The surface energy, work function and density of states near the Fermi level of 10 films with (010) faces follow. They were calculated with VASP 6.6.1, using PBEsol.

```
crystal         crystal structure    film  surface energy (J/m²)  work function (eV)  DOS within 0.2 eV of the Fermi level (states/eV per atom)
Al3Ag(010)                   R-3m   7.2 Å                    1.1                4.15                                                       0.30
Ti2VCN2(010)                 Immm   4.2 Å                    1.7                3.08                                                       0.49
MoSi2C3(010)                 Imm2  19.2 Å                    1.7                5.21                                                       0.40
TcO2(010)                  P2_1/c   4.8 Å                    1.7                5.35                                                       0.48
Ti2SiGe(010)                 C2/m   5.4 Å                    1.8                4.12                                                       0.88
PdPtGe2(010)               Pmc2_1  18.5 Å                    1.9                4.79                                                       0.44
CoCuSi2(010)               Pmn2_1   5.2 Å                    2.1                4.85                                                       0.80
VCo2NiSi2(010)             P2_1/m   3.5 Å                    2.4                4.72                                                       0.89
FeCo(010)                    Cmmm   8.0 Å                    2.6                5.03                                                       0.99
TaMo(010)                    Cmmm   9.2 Å                    2.8                4.76                                                       0.80
```

No consistent relation between the work function and the surface energy appears in this set. A close work function does not imply a close surface energy. For CoCuSi2(010) the values are 4.85 eV and 2.1 J/m². For TaMo(010) they are 4.76 eV and 2.8 J/m². Of all entries, TcO2(010) has the largest work function: 5.35 eV. At the other end is Ti2VCN2(010), with 3.08 eV.